Here we present surface energy and ionisation energy for 7 films with (11-20) faces, all calculated with PBE in Quantum ESPRESSO 7.5.

```json
[
  {"crystal": "NbSiC2(11-20)", "crystal structure": "R3m", "film": "6.4 Å", "surface energy (J/m²)": 1.680, "ionisation energy (eV)": 4.1},
  {"crystal": "SrZn2Sb2(11-20)", "crystal structure": "P-3m1", "film": "4.6 Å", "surface energy (J/m²)": 0.370, "ionisation energy (eV)": 4.3},
  {"crystal": "Al3GaPN3(11-20)", "crystal structure": "P3m1", "film": "8.2 Å", "surface energy (J/m²)": 0.792, "ionisation energy (eV)": 4.6},
  {"crystal": "Al2Ga3Sb3As2(11-20)", "crystal structure": "R3m", "film": "8.5 Å", "surface energy (J/m²)": 0.469, "ionisation energy (eV)": 4.8},
  {"crystal": "CdPbTe2(11-20)", "crystal structure": "R-3m", "film": "4.5 Å", "surface energy (J/m²)": 0.106, "ionisation energy (eV)": 4.9},
  {"crystal": "SiC(11-20)", "crystal structure": "P-6m2", "film": "6.2 Å", "surface energy (J/m²)": 1.781, "ionisation energy (eV)": 5.1},
  {"crystal": "GaAlP2(11-20)", "crystal structure": "R3m", "film": "5.8 Å", "surface energy (J/m²)": 0.879, "ionisation energy (eV)": 5.6}
]
```

The surface energy ranges from 0.106 J/m² for CdPbTe2(11-20) to 1.781 J/m² for SiC(11-20). In this table, the surface energy and the ionisation energy show no clear relation.